Table: distance to the site's neighbours and change in volume per atom for point defects in crystals that contain molybdenum

The table below lists the distance to the site's neighbours and change in volume per atom of 14 point defects in crystals that contain molybdenum, all calculated with PBE+D3(BJ) in the unnamed plane-wave code.

| crystal | crystal structure | defect | mean distance to neighbours (Å) | change in volume (%) |
|---|---|---|---|---|
| TaMoSeS3 | P3m1 | P-doped, cell of 24 atoms | 2.4556 | -0.3 |
| NbMoSeS3 | P3m1 | Br-doped, cell of 24 atoms | 2.6066 | 0.4 |
| TaMoSe2S2 | P-6m2 | P-doped, cell of 24 atoms | 2.4622 | -0.5 |
| W2MoS6 | Cm | Nb-doped, cell of 36 atoms | 2.4429 | -0.2 |
| MoSeS | Cm | Bi-doped, cell of 24 atoms | 2.7203 | 4.8 |
| W2Mo2Se7S | Cm | P-doped, cell of 24 atoms | 2.4001 | -1.6 |
| NbW2MoS8 | Pmm2 | As-doped, cell of 48 atoms | 2.5460 | 0.0 |
| WMoSe2S2 | P3m1 | P-doped, −1.5% biaxial strain in the (0001) plane, cell of 24 atoms | 2.3944 | -1.5 |
| NbMoS4 | P-6m2 | 25% N, +3% biaxial strain in the (0001) plane | 2.0844 | -7.9 |
| TiTaMo2S8 | Pmm2 | P-doped, cell of 48 atoms | 2.3324 | 1.2 |
| Mo4TeSe4S3 | Pm | As-doped, cell of 24 atoms | 2.5352 | -1.2 |
| NbMoSe2S2 | P-6m2 | 5.56% Bi | 2.8531 | 1.0 |
| NbMo3S8 | P-6m2 | 12.5% P | 2.4186 | -0.8 |
| ReMo3S8 | Imm2 | 6.25% Sb | 2.7563 | 2.3 |

On the whole, the change in volume per atom goes up as the distance to the site's neighbours goes up. Expect some exceptions. An exception to watch for is As-doped Mo4TeSe4S3. Its distance to the site's neighbours of 2.5352 Å is above the 2.3324 Å of P-doped TiTaMo2S8, and still its change in volume per atom (-1.2 %) is smaller than that of P-doped TiTaMo2S8 (1.2 %). The largest change in volume per atom belongs to Bi-doped MoSeS, with 4.8 %, and the smallest change in volume per atom to NbMoS4 with 25% N, with -7.9 %.